# Computed work function and surface energy of selected films with (10-10) faces that contain silver

Listed here are 9 films with (10-10) faces that contain silver together with their work function and surface energy, each obtained from a PBEsol calculation in GPAW.

| crystal | crystal structure | film | work function (eV) | surface energy (J/m²) |
|---|---|---|---|---|
| Li6ZnAg(10-10) | R-3m | 3.9 Å | 2.66 | 0.66 |
| AlAg(10-10) | R-3m | 4.2 Å | 4.48 | 1.06 |
| ScAgGe(10-10) | P-62m | 3.9 Å | 4.22 | 1.55 |
| InAg3(10-10) | P-3m1 | 10.4 Å | 4.24 | 0.59 |
| CoAg(10-10) | R-3m | 6.2 Å | 4.69 | 1.31 |
| Ag2F(10-10) | CdI2 type | 5.1 Å | 6.03 | 0.59 |
| YAgSi(10-10) | P-62m | 18.0 Å | 2.97 | 1.68 |
| In3Ag2(10-10) | P-3m1 | 8.1 Å | 4.17 | 0.73 |
| Ag(10-10) | hcp | 4.9 Å | 4.45 | 1.02 |

For the crystals listed, the surface energy and the work function appear to be unrelated in any clear way.